### Calculated distance to the site's neighbours, change in volume per atom and density of states near the Fermi level for point defects in crystals that contain silicon

Entries: 14 point defects in crystals that contain silicon. For each, distance to the site's neighbours, change in volume per atom and density of states near the Fermi level as calculated with PBEsol (VASP 6.6.1).

| crystal | crystal structure | defect | mean distance to neighbours (Å) | change in volume (%) | DOS within 0.4 eV of the Fermi level (states/eV per atom) |
|---|---|---|---|---|---|
| ZrTiSi4 | F222 | Al-doped, cell of 36 atoms | 2.8960 | 0.7 | 0.380 |
| TaNbSi4 | P2 | 8.33% Al | 2.8529 | 1.0 | 0.293 |
| NbReSi | P-62m | 16.7% Hf | 2.8109 | 0.9 | 0.502 |
| ZrCuSiAs | P4/nmm | Ta-doped, cell of 32 atoms | 2.7066 | -0.8 | 0.234 |
| TiSi2 | Fddd | 4.17% Ga | 2.6789 | 0.7 | 0.383 |
| HfTiSi4 | Amm2 | 25% Ga | 2.6697 | 2.2 | 0.293 |
| Pd2SiGe | P2_1/m | 12.5% Zn | 2.6352 | 0.0 | 0.259 |
| PdPtSi2 | Pmn2_1 | 25% Co | 2.5680 | -2.8 | 0.257 |
| NiSi | P2_13 | 6.25% Al | 2.5257 | 2.5 | 0.412 |
| Pd2Si | P-62m | 11.1% Al | 2.5063 | 0.5 | 0.243 |
| VSiC2 | P3m1 | 25% Bi | 2.4493 | 13.4 | 0.289 |
| CoSi2 | I4/mmm | Ni-doped, −0.8% biaxial strain in the (001) plane, cell of 24 atoms | 2.3016 | -0.1 | 0.422 |
| ZrCo2Si2 | I4/mmm | 10% Fe | 2.2139 | 0.2 | 0.577 |
| Si6GeC5 | Pmm2 | 10% B | 1.9686 | 2.2 | 0.055 |

VSiC2 with 25% Bi has the largest change in volume per atom in the table, 13.4 %. PdPtSi2 with 25% Co has the smallest, -2.8 %. Checked density of states near the Fermi level against change in volume per atom: no clear connection in these data.